# Crystals that contain oxygen: band gaps

Here we compare band gaps for 12 crystals that contain oxygen. The values come from calculations with HSE06+D3(BJ)-ATM, run in the unnamed code. All structures come from an earlier relaxation with PBE. The mean atomic mass is not a calculated result. It follows from the formula.

```
crystal       structure  band gap (eV)  mean atomic mass (u)
Ca2Sc2O5           Ima2            5.1                  27.8
ZrTiN2O              Cc            2.8                  36.6
Al2CuHgO4         P-6m2            0.0                  47.8
AlCuO2         P6_3/mmc            3.3                  30.6
LiLaTiO4         P4/nmm            3.9                  36.8
Lu2ScTiO6          I4/m            0.0                  53.9
Li2O       antifluorite            6.6                  10.0
Zr2N2O           P2_1/m            2.1                  45.3
YCuO2          P6_3/mmc            4.0                  46.1
TiO2           I4_1/amd            3.6                  26.6
AlGaIn2O6            Pm            3.2                  42.2
HfTi3O8            C2/m            3.4                  37.5
```

Look at band gap and mean atomic mass side by side. A larger band gap usually comes with a lower mean atomic mass. Take YCuO2 and ZrTiN2O. YCuO2 has the larger band gap, 4.0 eV against 2.8 eV. But its mean atomic mass is higher, 46.1 u against 36.6 u.